For 11 niobium vacancies, the density of states near the Fermi level and defect formation energy were calculated with PBEsol using Quantum ESPRESSO 7.5, and the results are collected in the table below.

| crystal | crystal structure | defect | DOS within 0.4 eV of the Fermi level (states/eV per atom) | defect formation energy (eV) |
|---|---|---|---|---|
| TiNbC2 | R-3m | Nb vacancy, cell of 27 atoms | 0.281 | 6.7 |
| TaNbC2 | P4/mmm | Nb vacancy, cell of 31 atoms | 0.327 | 4.9 |
| TaNb2CN2 | P-6m2 | Nb vacancy, +1.5% biaxial strain in the (0001) plane, cell of 23 atoms | 0.330 | 4.3 |
| NbSiC2 | P3m1 | Nb vacancy (site 1 of 2), cell of 31 atoms | 0.245 | 4.1 |
| Nb3AlC2 | P6_3/mmc | Nb vacancy (3-fold site), cell of 47 atoms | 0.304 | 4.1 |
| NbSi2 | I4/mmm | Nb vacancy, cell of 26 atoms | 0.450 | 3.1 |
| NbPd3 | I4/mmm | Nb vacancy, cell of 35 atoms | 0.570 | 3.1 |
| TaNbN | P3m1 | Nb vacancy, cell of 26 atoms | 0.400 | 3.0 |
| TaNbN2 | P-3m1 | Nb vacancy, cell of 31 atoms | 0.279 | 2.3 |
| TaNb3N4 | Pmm2 | Nb vacancy (site 2 of 3), cell of 31 atoms | 0.245 | 2.1 |
| Ti4Nb3Al9 | P4/mmm | Nb vacancy (site 2 of 2), cell of 31 atoms | 0.668 | 1.9 |

The defect formation energy does not appear to follow the density of states near the Fermi level in any consistent way across this set of crystals. Averaged over the 5 crystals that contain carbon, the density of states near the Fermi level is 0.297 states/eV per atom. For the others, the mean is 0.435 states/eV per atom.